**Crystals of three elements, calculated degrees of spin polarisation near the Fermi level**

11 crystals of three elements. Columns: degrees of spin polarisation near the Fermi level. Values calculated with LDA, run in VASP. Before the runs, all structures had been relaxed with PBE+D3(BJ). The mean atomic mass column comes from the formula, not from the calculations.

```
crystal  structure  mean atomic mass (u)  degree of spin polarisation (%)
CoNiO4        P2/m                    30                            56.10
VSbS4        P-6m2                    50                            19.81
Fe2AsCl       P4mm                    56                             1.24
RuWO4        P-6m2                    58                             8.69
Fe2TeS      P2_1/m                    68                            16.60
NbVSe4       P-6m2                    77                            15.35
VSnSe4        P3m1                    81                            65.35
VTeSe         P3m1                    86                             0.30
Re2TeS3       P3m1                    99                             5.73
VPtTe4        P2/m                   126                            44.91
VBiTe4        P2/m                   128                            34.91
```

Mean atomic mass versus degree of spin polarisation near the Fermi level: no discernible pattern. The highest degree of spin polarisation near the Fermi level belongs to VSnSe4 (65.35 %) and the lowest to VTeSe (0.30 %).